For 14 point defects in crystals that contain gallium I computed the outward shift of the neighbours, defect formation energy and density of states near the Fermi level with r2SCAN in VASP, and the results are collected in the table below.

| crystal | crystal structure | defect | mean outward shift of neighbours (Å) | defect formation energy (eV) | DOS within 0.4 eV of the Fermi level (states/eV per atom) |
|---|---|---|---|---|---|
| Ga2AsN | P3m1 | Ga vacancy (3-fold site), cell of 35 atoms | 0.49 | 1.19 | 0.147 |
| Ga2InBi2Sb | P3m1 | Bi-on-In antisite, cell of 24 atoms | 0.17 | 1.35 | 0.140 |
| Hf2GaSb3 | P-4m2 | Sb-on-Hf antisite, cell of 24 atoms | 0.11 | 3.53 | 0.378 |
| GaIn2Te3 | Immm | Te-on-In antisite, cell of 30 atoms | 0.09 | 1.21 | 0.385 |
| Zr2Ga | I4/mcm | Zr-on-Ga antisite, cell of 24 atoms | 0.06 | 0.66 | 0.834 |
| Al4Ga2As3N3 | P3m1 | N vacancy (next to 4 Al), cell of 35 atoms | 0.06 | 3.69 | 0.146 |
| YGa2 | P6/mmm | Ga-on-Y antisite, cell of 24 atoms | 0.05 | 1.66 | 0.389 |
| Li2Ga | Cmcm | Ga-on-Li antisite (8-fold site), cell of 36 atoms | -0.01 | -0.25 | 0.201 |
| Ga2Cu | P4/mmm | Cu-on-Ga antisite, cell of 24 atoms | -0.06 | 0.14 | 0.269 |
| Ga6PN5 | P3m1 | N vacancy (site 1 of 5), cell of 35 atoms | -0.07 | 4.17 | 0.104 |
| Al3Ga3PN5 | P3m1 | N vacancy (site 5 of 5), cell of 35 atoms | -0.07 | 3.90 | 0.135 |
| Ga2InAu2 | P6_3/mmc | Ga-on-In antisite, cell of 30 atoms | -0.10 | 0.26 | 0.312 |
| KGa2In2 | I4/mmm | Ga-on-In antisite, cell of 25 atoms | -0.12 | 0.17 | 0.296 |
| Ga5Sb3As2 | R3m | Ga vacancy (site 2 of 5), cell of 29 atoms | -0.15 | 3.05 | 0.276 |

- The outward shift of the neighbours is largest for the Ga vacancy in Ga2AsN, at 0.49 Å, and smallest for the Ga vacancy in Ga5Sb3As2, at -0.15 Å.
- Sorting by density of states near the Fermi level tells little about the outward shift of the neighbours here, as the two do not appear to be related.
- Despite a very similar density of states near the Fermi level, 0.147 states/eV per atom and 0.146 states/eV per atom, the outward shift of the neighbours of the Ga vacancy in Ga2AsN (0.49 Å) is clearly different from that of the N vacancy in Al4Ga2As3N3 (0.06 Å).

The defects are neutral, and their energies refer to atoms exchanged with the pure elements.